For 6 crystals of space group P4/nmm, I calculated the net spin moments per atom with PBE+D3(BJ) in VASP, and the results are in the table below. As for the mean atomic mass, that is taken from the formula rather than calculated.

```
crystal    mean atomic mass (u)  net moment per atom (μB)
Ca2FeClO3                  31.3                     0.601
CoS                        45.5                     0.194
Fe2TeSe                    79.6                     0.925
GdBrO                      84.4                     2.333
FeTe                       91.7                     1.006
NdIO                       95.7                     1.000
```

- Looking at net spin moment per atom, GdBrO comes out highest at 2.333 μB and CoS lowest at 0.194 μB.
- On the whole, the mean atomic mass rises with the net spin moment per atom in this table.
- GdBrO doesn't follow this. Its net spin moment per atom is larger than that of NdIO (2.333 μB against 1.000 μB), yet its mean atomic mass, 84.4 u, is lower than the 95.7 u of NdIO.
- A mean net spin moment per atom of 1.311 μB holds for the 3 crystals that contain oxygen, compared with 0.708 μB for the others.